Using VASP 6.6.1 with r2SCAN, the refractive index at 589 nm and volume per atom were calculated for 12 crystals that contain yttrium, and the results are gathered in the table. Whether each of these crystals can be made is not something calculations like these reveal. Some of them exist only on paper.

<table>
<tr><th>crystal</th><th>refractive index at 589 nm</th><th>volume per atom (Å³)</th></tr>
<tr><td>Y3AlN (Pm-3m)</td><td>3.466</td><td>21.69</td></tr>
<tr><td>LaYAl2O6 (P4/mmm)</td><td>2.110</td><td>10.41</td></tr>
<tr><td>Y2TaNbO8 (P2)</td><td>2.216</td><td>12.26</td></tr>
<tr><td>YAlO3 (cubic perovskite)</td><td>2.088</td><td>9.97</td></tr>
<tr><td>LaYO3 (cubic perovskite)</td><td>2.389</td><td>15.83</td></tr>
<tr><td>LuY2AlN (P4/mmm)</td><td>3.535</td><td>21.05</td></tr>
<tr><td>LuYN2 (P-3m1)</td><td>2.821</td><td>14.03</td></tr>
<tr><td>Lu2YAlN (P4/mmm)</td><td>3.708</td><td>20.40</td></tr>
<tr><td>YScC3N6 (Cm)</td><td>2.412</td><td>11.87</td></tr>
<tr><td>LaYAl2O6 (P-3m1)</td><td>1.949</td><td>12.60</td></tr>
<tr><td>Lu5YAl2N2 (I4/mmm)</td><td>3.863</td><td>20.06</td></tr>
<tr><td>YCuS2 (P-4m2)</td><td>3.164</td><td>23.15</td></tr>
</table>

Of all entries, Lu5YAl2N2 shows the highest refractive index at 589 nm, 3.863, and LaYAl2O6 (P-3m1) the lowest, 1.949. There is a general trend for the refractive index at 589 nm to be higher where the volume per atom is larger.

Still, there are departures from the trend, such as YCuS2 and Lu5YAl2N2. Here YCuS2 has the larger volume per atom, at 23.15 Å³ against 20.06 Å³, while its refractive index at 589 nm is lower, at 3.164 against 3.863. The mean refractive index at 589 nm is 2.150 among the 5 crystals that contain oxygen and 3.281 among the rest.